**Calculated work function, mean nearest-neighbour distance and surface energy, films with (001) faces that contain germanium**

The table covers 13 films with (001) faces that contain germanium. Their work function, mean nearest-neighbour distance and surface energy were not measured but calculated, using PBE as implemented in CP2K 2026.2.

| crystal | crystal structure | film | work function (eV) | mean nearest-neighbour distance (Å) | surface energy (J/m²) |
|---|---|---|---|---|---|
| WGe2(001) | I4/mmm | 8.3 Å | 4.533 | 2.70 | 1.41 |
| TiSiGe(001) | C2/c | 6.5 Å | 4.065 | 2.58 | 1.70 |
| TiNiGe(001) | Pnma | 10.6 Å | 3.610 | 2.46 | 2.31 |
| RuGe(001) | P2_13 | 4.8 Å | 4.776 | 2.43 | 1.25 |
| NiIrGe(001) | P4/nmm | 6.1 Å | 4.830 | 2.58 | 1.44 |
| TiGe2(001) | Fddd | 8.8 Å | 4.024 | 2.63 | 1.53 |
| NbGe2(001) | I4/mmm | 17.0 Å | 4.291 | 2.72 | 1.05 |
| HfGe2(001) | Cmcm | 5.6 Å | 4.113 | 2.69 | 1.33 |
| Pd2SiGe(001) | P2_1 | 10.7 Å | 4.304 | 2.46 | 0.63 |
| PtGe(001) | Pnma | 12.2 Å | 4.592 | 2.52 | 1.12 |
| GeO2(001) | I4_1/amd | 9.1 Å | 6.891 | 1.92 | 1.76 |
| V2WGe6(001) | C222 | 6.6 Å | 4.362 | 2.57 | 1.42 |
| WSiGe(001) | Cmcm | 11.5 Å | 4.512 | 2.57 | 1.93 |

No clear connection between the surface energy and the mean nearest-neighbour distance appeared in these data. The surface energy ranged from 0.63 J/m² for Pd2SiGe(001) to 2.31 J/m² for TiNiGe(001). The 3 crystals that contain titanium had a mean surface energy of 1.85 J/m², the others one of 1.33 J/m².